For 9 crystals that contain aluminium, the Young's modulus, elastic constant C13 and elastic constant C12 were calculated with PBE, using the unnamed plane-wave code, and are summarised in the table.

```
crystal     structure  Young's modulus (GPa)  C13 (GPa)  C12 (GPa)
AlW2         P4_2/mnm                 312.54     112.53     173.39
La2YAl3O9      P4/mmm                 317.80     121.75     127.17
Al2SnPbO6      P4/mmm                  72.45     106.49     186.70
AlInCu2O4       P-3m1                 126.54      97.28      81.28
AlCuSiSe4         I-4                  65.32      30.14      27.48
LuSc2AlO6          R3                 211.78     108.61     146.88
LuAl3O6            R3                 255.43      91.35     158.05
Al2Ga3InN6      P-4m2                 237.58     132.36      48.87
ScAlGaBiO6         R3                 182.36      70.34     136.51
```

Values of the Young's modulus range from 65.32 GPa for AlCuSiSe4 to 317.80 GPa for La2YAl3O9. A general tendency is seen: as the Young's modulus becomes higher, the elastic constant C13 mostly becomes higher too. The tendency does not hold for AlW2 compared with Al2Ga3InN6. With Young's modulus values of 312.54 GPa and 237.58 GPa, their elastic constants C13 are 112.53 GPa and 132.36 GPa, so the elastic constant C13 of AlW2 is lower. Another exception is given by LuAl3O6 and Al2SnPbO6. Although LuAl3O6 has a higher Young's modulus than Al2SnPbO6, 255.43 GPa versus 72.45 GPa, an elastic constant C13 of 91.35 GPa is computed for it, which is lower than the 106.49 GPa of Al2SnPbO6.